Table of band gap and volume per atom for crystals of space group P-42m

Listed are 13 crystals of space group P-42m with their band gap and volume per atom, as calculated in VASP with LDA. Mean atomic masses were taken from the formulas and were not a result of the calculations.

| crystal | band gap (eV) | mean atomic mass (u) | volume per atom (Å³) |
|---|---|---|---|
| ZrHf3O8 | 4.256 | 62.89 | 10.60 |
| ZrHf2TiO8 | 3.380 | 52.01 | 10.36 |
| Al2GaInN4 | 2.079 | 36.82 | 11.58 |
| ZrHf2TiS8 | 0.521 | 62.71 | 18.92 |
| Ca4SiI2Br2 | 0.278 | 66.89 | 36.05 |
| Si14GeSn | 0.200 | 36.53 | 20.67 |
| Mg5CdAs4 | 0.163 | 53.36 | 22.98 |
| Mg2ZnAs2P4 | 0.000 | 43.08 | 21.02 |
| Si14GePb | 0.000 | 42.06 | 20.83 |
| SiGeSn2Te8 | 0.000 | 113.24 | 30.70 |
| Si14SnPb | 0.000 | 44.94 | 21.47 |
| Si6GeSn | 0.000 | 44.98 | 21.72 |
| ZnCdHg2Te4 | 0.000 | 136.17 | 31.78 |

The largest volume per atom was found for Ca4SiI2Br2, at 36.05 Å³. The smallest volume per atom was that of ZrHf2TiO8, at 10.36 Å³. On the whole, a larger volume per atom went with a smaller band gap in this table. Ca4SiI2Br2 and Mg2ZnAs2P4 did not fit the tendency. Ca4SiI2Br2 had the larger volume per atom, 36.05 Å³ against 21.02 Å³, and still the larger band gap, 0.278 eV against 0.000 eV. The 3 crystals that contain zirconium had a mean volume per atom of 13.29 Å³, the others one of 23.88 Å³. Band gaps calculated with LDA are usually smaller than measured ones. Some of the crystals considered exist only on paper, and calculations of this kind do not show which of them can be made.